The table below lists the band gap, ionisation energy and electron affinity of 7 films that contain rubidium, all calculated with rSCAN in VASP. The crystal structures used here had been relaxed beforehand with PBEsol.

```
crystal	crystal structure	film	band gap (eV)	ionisation energy (eV)	electron affinity (eV)
Cs2RbBr3(001)	–	10 Å, Cs at the surface	4.88	5.7	0.9
RbKCl2(11-20)	R-3m	11.3 Å	5.03	6.1	1.0
RbBr(001)	–	10 Å, Rb at the surface	4.94	6.2	1.2
RbK2Br3(001)	–	10 Å, K at the surface	4.89	6.4	1.5
RbC2N3(010)	Pbcm	9.8 Å	4.86	6.5	1.6
CsRbCu2O4(010)	Amm2	12.7 Å	0.68	3.9	3.2
RbAg2Br3(001)	–	10 Å, Ag at the surface	1.87	7.1	5.3
```

The two ends of the range in band gap are marked by RbKCl2(11-20), with 5.03 eV, and by CsRbCu2O4(010), with 0.68 eV. In these crystals, a larger electron affinity generally goes along with a smaller band gap. The trend does not hold for every pair. For RbBr(001) the electron affinity is 1.2 eV, larger than the 0.9 eV of Cs2RbBr3(001), but the band gap of RbBr(001) is 4.94 eV, which is larger than the 4.88 eV found for Cs2RbBr3(001).